Lattice parameter a and maximum zone-centre phonon frequency without LO shift in crystals of space group P3m1 that contain sulfur

This table covers 10 crystals of space group P3m1 that contain sulfur. Its columns give the lattice parameter a and maximum zone-centre phonon frequency without LO shift. The numbers come from SevenNet-l3i5+D3(BJ) calculations run in SevenNet.

```
crystal	a (Å)	max. phonon at Γ, no LO shift (cm⁻¹)
LaAgSO	4.13	276.69
In4Te2SeS	4.13	231.40
MgHgS2	4.10	322.70
GaIn5Se5S	3.97	264.02
Zn2CdHgS4	3.97	328.97
Ga4TeSeS2	3.75	296.20
HfSnSe2S2	3.70	314.37
HfSeS	3.66	318.67
WMoSe2S2	3.22	419.11
W2Mo2SeS7	3.17	463.94
```

A pattern appears when we sort by maximum zone-centre phonon frequency without LO shift. As the maximum zone-centre phonon frequency without LO shift becomes higher, the lattice parameter a mostly becomes smaller. Some crystals may break the pattern. Take MgHgS2 and Ga4TeSeS2 as a counterexample. Their maximum zone-centre phonon frequency without LO shift values are 322.70 cm⁻¹ and 296.20 cm⁻¹. Their lattice parameter a values are 4.10 Å and 3.75 Å. So MgHgS2 has the higher maximum zone-centre phonon frequency without LO shift, but its lattice parameter a is larger. Now split the table into two groups. 7 crystals contain selenium. Their mean lattice parameter a is 3.66 Å. The remaining crystals have a mean lattice parameter a of 4.07 Å.